The table below gives the density of states near the Fermi level and maximum atomic spin moment of 9 crystals of four elements, as calculated with HSE06 in the unnamed code.

| crystal | structure | DOS within 0.2 eV of the Fermi level (states/eV per atom) | max. spin moment of an atom (μB) |
|---|---|---|---|
| KBaTi2O6 | Fm-3m | 0.226 | 0.202 |
| Zr2TiMoN4 | P3m1 | 0.238 | 0.466 |
| Sr2LiRuO6 | I4/m | 0.240 | 0.639 |
| Ca2LiRuO6 | I4/m | 0.227 | 0.662 |
| Ba2SrRuSe6 | R-3 | 0.410 | 1.817 |
| Ba2SrRuS6 | R-3 | 0.279 | 1.856 |
| CrWSbO | P4/nmm | 0.311 | 3.003 |
| MnCoPtGe | F-43m | 0.164 | 4.133 |
| Gd4BiSbO4 | P4/mmm | 0.118 | 6.934 |

The maximum atomic spin moment and the density of states near the Fermi level do not appear to be related in any systematic way here. Calculations of this kind do not show whether all of these crystals can be made, and some of them exist only on paper.